Crystals that contain calcium and their calculated heat capacity at 300 K, maximum zone-centre phonon frequency without LO shift and transverse speed of sound

For 14 crystals that contain calcium, the heat capacity at 300 K, maximum zone-centre phonon frequency without LO shift and transverse speed of sound were calculated with PBEsol, using Quantum ESPRESSO, and the results are collected in the table. No calculation enters the mean atomic mass, which follows from the composition given by each formula.

| crystal | structure | isobaric heat capacity at 300 K (J/(K·mol of atoms)) | max. phonon at Γ, no LO shift (cm⁻¹) | mean atomic mass (u) | transverse speed of sound (km/s) |
|---|---|---|---|---|---|
| CaI2 | Pnnm | 25.0 | 193.76 | 98 | 1.4 |
| CaCl2 | Pbcn | 23.9 | 252.19 | 37 | 2.2 |
| CaCd2As2 | P-3m1 | 24.6 | 185.01 | 83 | 2.3 |
| CaPd2 | cubic Laves | 24.7 | 263.27 | 84 | 2.4 |
| CaScGeH | P-6m2 | 20.8 | 1084.42 | 40 | 2.7 |
| CaCd2P2 | P-3m1 | 23.8 | 252.97 | 65 | 2.7 |
| CaCdC2O6 | R-3 | 16.2 | 1409.79 | 27 | 2.9 |
| Ca5Se4S | Immm | 24.1 | 264.72 | 55 | 3.1 |
| Ca2Si | antifluorite | 23.8 | 221.73 | 36 | 3.6 |
| CaSi2 | I4_1/amd | 22.7 | 471.87 | 32 | 3.6 |
| CaSi2 | CdI2 type | 22.5 | 434.37 | 32 | 3.6 |
| NaCaP | P-62m | 23.9 | 292.43 | 31 | 3.8 |
| CaSi | Cmcm | 23.5 | 382.97 | 34 | 4.1 |
| CaH2 | Pnma | 12.9 | 1140.51 | 14 | 4.1 |

The highest heat capacity at 300 K in this set belongs to CaI2 (25.0 J/(K·mol of atoms)) and the lowest to CaH2 (12.9 J/(K·mol of atoms)). As a rule, where the maximum zone-centre phonon frequency without LO shift is higher, the heat capacity at 300 K is lower. Ca5Se4S and Ca2Si go against this tendency: Ca5Se4S has the higher maximum zone-centre phonon frequency without LO shift (264.72 cm⁻¹ against 221.73 cm⁻¹), yet its heat capacity at 300 K is higher, 24.1 J/(K·mol of atoms) against 23.8 J/(K·mol of atoms).